Computed ionisation energy, minimum direct gap and electron affinity across films that contain lead

Calculations with revTPSS in VASP give the ionisation energy, minimum direct gap and electron affinity of 9 films that contain lead, collected in the table below. Structural relaxation was done beforehand, with r2SCAN.

```json
[
  {"crystal": "PbF2(001)", "crystal structure": "Pnma", "film": "11.5 Å", "ionisation energy (eV)": 6.27, "minimum direct gap (eV)": 4.71, "electron affinity (eV)": 1.8},
  {"crystal": "PbSO3(010)", "crystal structure": "P2_1/m", "film": "10.6 Å", "ionisation energy (eV)": 6.10, "minimum direct gap (eV)": 3.26, "electron affinity (eV)": 2.8},
  {"crystal": "PbS(001)", "crystal structure": "rock salt", "film": "6.0 Å", "ionisation energy (eV)": 4.51, "minimum direct gap (eV)": 1.84, "electron affinity (eV)": 2.7},
  {"crystal": "SnPb2Se3(11-20)", "crystal structure": "P-3m1", "film": "8.6 Å", "ionisation energy (eV)": 4.38, "minimum direct gap (eV)": 1.08, "electron affinity (eV)": 3.5},
  {"crystal": "Pb5SeS4(100)", "crystal structure": "C2/m", "film": "6.2 Å", "ionisation energy (eV)": 4.67, "minimum direct gap (eV)": 0.87, "electron affinity (eV)": 3.9},
  {"crystal": "SnPb2Te2Se(100)", "crystal structure": "Imm2", "film": "8.9 Å", "ionisation energy (eV)": 4.39, "minimum direct gap (eV)": 0.59, "electron affinity (eV)": 3.8},
  {"crystal": "Mg3SnPb2Se6(010)", "crystal structure": "C2/m", "film": "18.5 Å", "ionisation energy (eV)": 4.00, "minimum direct gap (eV)": 0.49, "electron affinity (eV)": 3.5},
  {"crystal": "PbTe(010)", "crystal structure": "NiAs type", "film": "11.6 Å", "ionisation energy (eV)": 4.74, "minimum direct gap (eV)": 0.46, "electron affinity (eV)": 4.3},
  {"crystal": "Pb3Se2S(001)", "crystal structure": "Immm", "film": "19.2 Å", "ionisation energy (eV)": 4.49, "minimum direct gap (eV)": 0.31, "electron affinity (eV)": 4.2}
]
```

PbF2(001) tops the list for minimum direct gap with 4.71 eV, while Pb3Se2S(001) comes last with 0.31 eV. Where the electron affinity is larger, the minimum direct gap is mostly smaller. The tendency has exceptions, among them Pb5SeS4(100) and Mg3SnPb2Se6(010). Although the electron affinity of Pb5SeS4(100) is larger, at 3.9 eV against 3.5 eV, its minimum direct gap is larger: 0.87 eV against 0.49 eV. On average, the minimum direct gap comes to 0.67 eV for the 5 crystals that contain selenium, and to 2.57 eV for the rest.